**Films that contain palladium: surface energy and mean nearest-neighbour distance**

Listed below are 13 films that contain palladium together with their surface energy and mean nearest-neighbour distance, as calculated in UPET at the PET-OMat-S level.

| crystal | crystal structure | film | surface energy (J/m²) | mean nearest-neighbour distance (Å) |
|---|---|---|---|---|
| Ni4Pd(100) | C2/m | 10.8 Å | 1.958 | 2.44 |
| AlGaNiPd(110) | P4mm | 6.2 Å | 1.100 | 2.51 |
| CoPdO2(11-20) | R-3m | 7.2 Å | 1.246 | 1.92 |
| LiMgHgPd(110) | F-43m | 6.9 Å | 0.778 | 2.75 |
| PdIr(10-11) | R-3m | 4.8 Å | 1.845 | 2.65 |
| Fe3Co3NiPd2(10-10) | P31m | 3.8 Å | 1.934 | 2.41 |
| NiPd(110) | P4/mmm | 7.5 Å | 1.769 | 2.57 |
| LaPd2Sb2(100) | P4/nmm | 9.3 Å | 0.676 | 2.75 |
| Mn2PdPt(110) | Pmmm | 4.4 Å | 1.263 | 2.63 |
| HfPdSi(001) | Pnma | 7.6 Å | 2.118 | 2.56 |
| CoPdAs(010) | Pnma | 7.4 Å | 1.303 | 2.38 |
| NbPd2MoSi2(100) | Pmn2_1 | 3.7 Å | 1.949 | 2.45 |
| NiPdSi2(010) | Pmmn | 9.9 Å | 1.227 | 2.37 |

Knowing the surface energy of a crystal here tells us little about its mean nearest-neighbour distance. Although CoPdO2(11-20) and NiPdSi2(010) are almost matched in surface energy (1.246 J/m² versus 1.227 J/m²), they are well apart in mean nearest-neighbour distance (1.92 Å versus 2.37 Å).